The table below lists the change in volume per atom and distance to the site's neighbours of 14 point defects in crystals that contain lanthanum, all of which I calculated with MACE-MPA-0 in MACE.

\begin{tabular}{lrrrr}
\hline
crystal & crystal structure & defect & change in volume (\%) & mean distance to neighbours (Å) \\
\hline
La4Sb3 & I-43d & 16.7\% Pb & 1.01 & 3.3959 \\
LaIrSi3 & I4mm & Sr-doped, cell of 25 atoms & 0.05 & 3.2992 \\
LaGd3O6 & Pm & As-doped, cell of 30 atoms & 6.05 & 3.0477 \\
La3SO3 & R-3 & As-doped, cell of 28 atoms & 1.95 & 3.0361 \\
La3InC & Pm-3m & 12.5\% S & 2.61 & 2.7799 \\
LaGaSe2O & Pca2\_1 & Ge-doped, cell of 40 atoms & -0.21 & 2.5829 \\
LaHf2AgO6 & Pmn2\_1 & Cl-doped, cell of 40 atoms & 2.50 & 2.5336 \\
La5YO9 & P3m1 & 20\% Zr & -5.27 & 2.3175 \\
Ba2LaRuO6 & R-3 & S-doped, cell of 30 atoms & 3.12 & 2.3078 \\
BaLaGaO4 & P2\_12\_12\_1 & Cd-doped, cell of 28 atoms & 1.69 & 2.2094 \\
KLaTa2O6 & Fm-3m & 8.33\% F & 2.57 & 2.1677 \\
LaSc2RuO6 & R3 & N-doped, cell of 40 atoms & -0.14 & 2.1001 \\
LaYO3 & P3m1 & 25\% Zr & -0.90 & 2.0474 \\
LaAlO3 & R-3c & 25\% Ni & 2.42 & 2.0171 \\
\hline
\end{tabular}

At the top of the range for distance to the site's neighbours is La4Sb3 with 16.7% Pb with 3.3959 Å, and at the bottom is LaAlO3 with 25% Ni with 2.0171 Å. As far as this table shows, the change in volume per atom does not follow the distance to the site's neighbours in any obvious way. A similar distance to the site's neighbours does not mean a similar change in volume per atom here. La5YO9 with 20% Zr and S-doped Ba2LaRuO6 have distances to the site's neighbours of 2.3175 Å and 2.3078 Å, but changes in volume per atom of -5.27 % and 3.12 %. If I only take the 11 crystals that contain oxygen, the mean distance to the site's neighbours is 2.3970 Å. The other crystals give a mean of 3.1583 Å.